## Computed bulk modulus, formation energy, elastic constant C33 and longitudinal speed of sound of crystals that contain nitrogen

The bulk modulus, formation energy, elastic constant C33 and longitudinal speed of sound in the following table were computed in UPET with PET-OMAD-S, for 12 crystals that contain nitrogen.

| crystal | structure | bulk modulus (GPa) | formation energy (eV/atom) | C33 (GPa) | longitudinal speed of sound (km/s) |
|---|---|---|---|---|---|
| Ga4SbPN2 | I-42m | 98.3 | −0.07 | 153.3 | 5.4 |
| Ga2In2AsN3 | R3m | 111.7 | −0.11 | 214.7 | 5.1 |
| MgSnN2 | R3m | 119.8 | −0.34 | 222.4 | 6.2 |
| MgGeN2 | P3m1 | 136.2 | −0.49 | 307.3 | 7.2 |
| YInN2 | R-3m | 166.5 | −0.88 | 277.2 | 6.2 |
| Zr3Ge3N8 | R-3m | 208.3 | −0.75 | 409.5 | 7.7 |
| ZrTi6N7 | R-3m | 268.4 | −1.94 | 426.9 | 9.0 |
| TiTaCN | P3m1 | 274.9 | −0.95 | 583.0 | 6.9 |
| TiMoN2 | P-3m1 | 304.7 | −1.16 | 644.1 | 8.7 |
| HfMo2N3 | P-3m1 | 318.5 | −0.80 | 410.0 | 6.5 |
| V2WN3 | P-62c | 334.8 | −1.15 | 764.1 | 7.9 |
| NbW2CN2 | P-6m2 | 347.4 | −0.70 | 708.1 | 6.8 |

V2WN3 has the highest elastic constant C33 in the table, 764.1 GPa, and Ga4SbPN2 the lowest, 153.3 GPa. On the whole, the elastic constant C33 tends to be higher where the bulk modulus is higher. Compare HfMo2N3 and TiTaCN: the bulk modulus is higher for HfMo2N3 (318.5 GPa, against 274.9 GPa), but the elastic constant C33 is lower (410.0 GPa, against 583.0 GPa).